### Results for crystals of space group P-3c1 that contain oxygen: maximum atomic spin moments

We calculated the maximum atomic spin moments of 17 crystals of space group P-3c1 that contain oxygen with r2SCAN. The runs were done in VASP. The table below collects the results. Structural relaxation preceded these calculations and used PBE+U. The mean atomic mass column requires no calculation. The formula alone determines it.

| crystal | max. spin moment of an atom (μB) | mean atomic mass (u) |
|---|---|---|
| SrCr2Si2O8 | 2.80 | 28.9 |
| CaCr2Si2O8 | 2.80 | 25.2 |
| Ta2Zn2Co2O9 | 2.67 | 50.3 |
| Mg2Co2Ir2O9 | 0.90 | 46.3 |
| Ta2Mn2Fe2O9 | 4.48 | 48.5 |
| Nb2V2Co2O9 | 2.53 | 36.6 |
| Cr4Tl2O9 | 2.92 | 50.7 |
| MgCr2Si2O8 | 2.81 | 24.0 |
| BaFe2Ge2O8 | 4.04 | 40.2 |
| Ta2V2Mn2O9 | 4.48 | 47.8 |
| Ta2Zn2Ni2O9 | 1.69 | 50.3 |
| Ta2Cd2Fe2O9 | 3.69 | 56.2 |
| BaFe2Si2O8 | 4.08 | 33.3 |
| CaFe2Si2O8 | 4.07 | 25.8 |
| Ta2V2Zn2O9 | 2.51 | 49.2 |
| Ta2Ni4O9 | 1.67 | 49.4 |
| V4Cu2O9 | 1.49 | 31.7 |

Consider BaFe2Ge2O8 and CaFe2Si2O8. Their maximum atomic spin moments are close (4.04 μB and 4.07 μB). Their mean atomic masses are clearly different (40.2 u and 25.8 u). Knowing the maximum atomic spin moment of a crystal here does not indicate its mean atomic mass in any clear way. The 5 crystals that contain iron have a mean maximum atomic spin moment of 4.07 μB. The remaining crystals average 2.44 μB.